Minimum optical phonon frequency, maximum zone-centre phonon frequency without LO shift and elastic constant C44 of crystals of space group P4/mmm

In the table below, 9 crystals of space group P4/mmm are listed together with their minimum optical phonon frequency, maximum zone-centre phonon frequency without LO shift and elastic constant C44, which were calculated with BEEF-vdW using VASP 6.6.1.

```
crystal  min. optical phonon at Γ (cm⁻¹)  max. phonon at Γ, no LO shift (cm⁻¹)  C44 (GPa)
Y2Sc2O                            121.62                                   416      57.17
BaYSe2F                            45.36                                   391      18.61
AlGaIr2                            82.23                                   357      89.56
In2Co                              70.68                                   212      32.17
TaRh                              134.00                                   193     111.16
In2Rh                              73.96                                   191      32.29
Hf3Pd5                             51.48                                   176      52.88
TaPd                              121.84                                   173     110.44
TaPt                              112.07                                   155     148.34
```

Of the crystals listed, TaPt has the highest elastic constant C44, at 148.34 GPa, and BaYSe2F the lowest, at 18.61 GPa. As a rule, the crystals with the higher elastic constant C44 are also those with the higher minimum optical phonon frequency. This does not hold for TaPt and TaPd. The elastic constant C44 of TaPt is higher (148.34 GPa against 110.44 GPa), but its minimum optical phonon frequency is lower (112.07 cm⁻¹ against 121.84 cm⁻¹).